## Elastic constant C11, elastic constant C44 and volume per atom for crystals that contain ruthenium

The table below gives the elastic constant C11, elastic constant C44 and volume per atom of 8 crystals that contain ruthenium, which I calculated with PET-MAD-S 1.6+D3(BJ) in UPET. Unlike the other columns, the mean atomic mass is fixed by the formula.

| crystal | C11 (GPa) | C44 (GPa) | mean atomic mass (u) | volume per atom (Å³) |
|---|---|---|---|---|
| Ru4Ge3Pb (R3) | 247 | 68.19 | 104 | 15.3 |
| Ru4Ge3Sn (R3) | 257 | 70.04 | 93 | 14.9 |
| Ru4SiGe3 (R3) | 272 | 59.55 | 81 | 13.8 |
| Ru4Si3Ge (R3) | 277 | 68.00 | 70 | 13.2 |
| TaRuAs (half-Heusler) | 277 | 81.61 | 119 | 17.2 |
| TaRuBi (half-Heusler) | 299 | 44.06 | 164 | 20.0 |
| TaRuP (half-Heusler) | 317 | 90.32 | 104 | 16.5 |
| Ru4Ge3C (R3) | 328 | 59.86 | 79 | 13.4 |

There is no evident tendency linking elastic constant C44 and elastic constant C11 among these entries. The elastic constant C11 is highest for Ru4Ge3C and lowest for Ru4Ge3Pb.